The 11 point defects in crystals that contain rhenium in the following table are characterised by their density of states near the Fermi level and change in volume per atom, each value being the result of a calculation with r2SCAN in the unnamed code.

\begin{tabular}{lrrrr}
\hline
crystal & crystal structure & defect & DOS within 0.4 eV of the Fermi level (states/eV per atom) & change in volume (\%) \\
\hline
Re7B3 & P6\_3mc & 16.7\% S & 0.54 & 2.598 \\
ScTaNb2Re2 & Imm2 & 25\% Zr & 0.53 & 1.761 \\
TaRe & Cmmm & Nb-doped, cell of 32 atoms & 0.48 & 0.002 \\
NbReSi & P-62m & Ge-doped, cell of 27 atoms & 0.45 & 1.388 \\
Re3SnTe4S4 & R3m & Bi-doped, cell of 48 atoms & 0.41 & 0.593 \\
Sr2VReO6 & Fm-3m & 16.7\% N & 0.36 & -1.371 \\
ZrReSi & P-62m & Ti-doped, cell of 27 atoms & 0.25 & -1.161 \\
ReO3 & P6\_322 & 16.7\% Nb, +1.5\% biaxial strain in the (0001) plane & 0.25 & 1.593 \\
Re3MoO12 & P4/mmm & Cl-doped, cell of 32 atoms & 0.24 & -0.804 \\
Re2C & P6\_3/mmc & N-doped, cell of 24 atoms & 0.24 & -0.112 \\
ReMoO6 & P4mm & V-doped, cell of 32 atoms & 0.16 & -0.216 \\
\hline
\end{tabular}

The density of states near the Fermi level broadly follows the change in volume per atom, so that crystals whose change in volume per atom is larger tend to have a density of states near the Fermi level that is higher too. A departure from this tendency is seen for N-doped Re2C and Sr2VReO6 with 16.7% N. Of the two, N-doped Re2C has the larger change in volume per atom, -0.112 % compared with -1.371 %, whereas its density of states near the Fermi level, 0.24 states/eV per atom, is lower than the 0.36 states/eV per atom of Sr2VReO6 with 16.7% N. Of the crystals listed, Re7B3 with 16.7% S has the largest change in volume per atom, 2.598 %, and Sr2VReO6 with 16.7% N the smallest, at -1.371 %.